The table lists longitudinal speed of sound, elastic constant C12 and Poisson's ratio for 18 crystals of space group P3m1, calculated with PBE in the unnamed code.

<table>
<tr><th>crystal</th><th>longitudinal speed of sound (km/s)</th><th>C12 (GPa)</th><th>Poisson's ratio</th></tr>
<tr><td>Mg6TeSe5</td><td>4.354</td><td>34.7</td><td>0.343</td></tr>
<tr><td>MoSiC2</td><td>8.143</td><td>140.0</td><td>0.293</td></tr>
<tr><td>KTlSnF6</td><td>2.479</td><td>18.9</td><td>0.373</td></tr>
<tr><td>Cd2TeS</td><td>3.400</td><td>33.5</td><td>0.351</td></tr>
<tr><td>AlGa2AsP2</td><td>5.915</td><td>43.0</td><td>0.239</td></tr>
<tr><td>AlIn2N3</td><td>6.199</td><td>91.3</td><td>0.303</td></tr>
<tr><td>AlInP2</td><td>5.754</td><td>47.9</td><td>0.274</td></tr>
<tr><td>Ga2PN</td><td>6.034</td><td>71.7</td><td>0.272</td></tr>
<tr><td>Sn2PbTe2Se</td><td>2.617</td><td>21.1</td><td>0.342</td></tr>
<tr><td>ScGaN2</td><td>7.075</td><td>107.8</td><td>0.323</td></tr>
<tr><td>CdHg2Se3</td><td>3.007</td><td>33.9</td><td>0.354</td></tr>
<tr><td>GaIn2Sb2N</td><td>3.603</td><td>34.9</td><td>0.321</td></tr>
<tr><td>Hg6TeSe5</td><td>2.765</td><td>35.0</td><td>0.355</td></tr>
<tr><td>AlIn2AsP2</td><td>4.948</td><td>39.4</td><td>0.275</td></tr>
<tr><td>GaIn2As2P</td><td>4.345</td><td>34.6</td><td>0.269</td></tr>
<tr><td>SiSn7</td><td>3.627</td><td>27.4</td><td>0.267</td></tr>
<tr><td>GaBPN</td><td>8.471</td><td>71.0</td><td>0.201</td></tr>
<tr><td>AlRh</td><td>5.497</td><td>89.5</td><td>0.322</td></tr>
</table>

The highest elastic constant C12 belongs to MoSiC2 (140.0 GPa), the lowest to KTlSnF6 (18.9 GPa). As a rule, where the elastic constant C12 is higher, the longitudinal speed of sound is higher too.

Exceptions exist, among them Hg6TeSe5 and SiSn7. The elastic constant C12 of Hg6TeSe5 is higher (35.0 GPa versus 27.4 GPa), while its longitudinal speed of sound is lower (2.765 km/s versus 3.627 km/s). Compare Ga2PN and GaBPN. Their elastic constants C12 nearly match at 71.7 GPa and 71.0 GPa, while their longitudinal speeds of sound stand clearly apart at 6.034 km/s and 8.471 km/s.